Calculated maximum atomic spin moment and degree of spin polarisation near the Fermi level of crystals that contain manganese

For each of 15 crystals that contain manganese, the table shows the maximum atomic spin moment and degree of spin polarisation near the Fermi level. These figures were computed with PBEsol, using SIESTA.

```
crystal	max. spin moment of an atom (μB)	degree of spin polarisation (%)
MnCuB8 (C2/m)	0.47	3.79
MnB2 (P6/mmm)	1.68	0.67
MnZnBe4 (F-43m)	2.47	63.38
MnFeCo6 (P4/mmm)	2.53	9.21
MnFe4Co3 (Pm)	2.61	2.50
Mn2FePt (F-43m)	2.90	41.17
MnCu2Sn (Ama2)	2.90	32.41
MnGa2SnO6 (P-6m2)	3.41	0.47
Y2MnCoO6 (P-6m2)	3.57	71.21
MnGa2Pt4Re (R-3m)	3.61	6.58
Mn3CrTe4 (P-3m1)	3.64	7.55
Y2MnFeO6 (P-6m2)	3.64	37.53
SrCaMn2Bi4 (P4mm)	3.78	19.92
MnAu2 (I4/mmm)	3.85	0.18
Mn3NiPdPt (Pmm2)	3.96	39.71
```

At one end of the degree of spin polarisation near the Fermi level column stands Y2MnCoO6 with 71.21 %. At the other end stands MnAu2 with 0.18 %. The degree of spin polarisation near the Fermi level and the maximum atomic spin moment show no clear relation in this table. These results say nothing about whether each crystal can actually be made. Some are known only from calculations.